The table below summarises the band gap and ionisation energy of 13 films that contain phosphorus. All values were obtained from WC calculations performed in SIESTA. The calculations employ structures relaxed in advance with PBEsol.

| crystal | crystal structure | film | band gap (eV) | ionisation energy (eV) |
|---|---|---|---|---|
| GaPO4(100) | I-4 | 4.9 Å | 3.063 | 8.180 |
| AlGa2P2N(11-20) | P3m1 | 3.6 Å | 2.163 | 5.692 |
| AlGa4AsP4(11-20) | R3m | 3.9 Å | 1.837 | 5.519 |
| Al2SbP(11-20) | P3m1 | 4.1 Å | 1.666 | 5.355 |
| Al5As3P2(100) | I-4m2 | 7.9 Å | 1.106 | 5.352 |
| Al4GaAs2P3(11-20) | R3m | 5.9 Å | 0.266 | 5.335 |
| CdSnP2(11-20) | P3m1 | 6.2 Å | 0.151 | 5.250 |
| AlGaPN(11-20) | P3m1 | 7.0 Å | 1.115 | 5.218 |
| In2PN(110) | Pmc2_1 | 10.0 Å | 0.749 | 5.113 |
| NiP2(001) | Pa-3 | 5.4 Å | 0.152 | 5.020 |
| In3SbAsP(010) | Cm | 4.4 Å | 1.575 | 5.007 |
| Ga5As4P(11-20) | R3m | 7.9 Å | 1.025 | 4.962 |
| InBSbP(11-20) | P3m1 | 5.8 Å | 0.249 | 4.814 |

On the whole, the data show a positive tendency, with a larger band gap mostly found alongside a higher ionisation energy. One exception is Al4GaAs2P3(11-20) relative to In3SbAsP(010). The ionisation energy is 5.335 eV for Al4GaAs2P3(11-20) and 5.007 eV for In3SbAsP(010), but the band gap of Al4GaAs2P3(11-20), 0.266 eV, is smaller than the 1.575 eV of In3SbAsP(010). For Al2SbP(11-20) and Al4GaAs2P3(11-20), the ionisation energy differs only slightly (5.355 eV versus 5.335 eV), while the band gap differs clearly (1.666 eV versus 0.266 eV). The highest ionisation energy in the table belongs to GaPO4(100) (8.180 eV), and the lowest to InBSbP(11-20) (4.814 eV).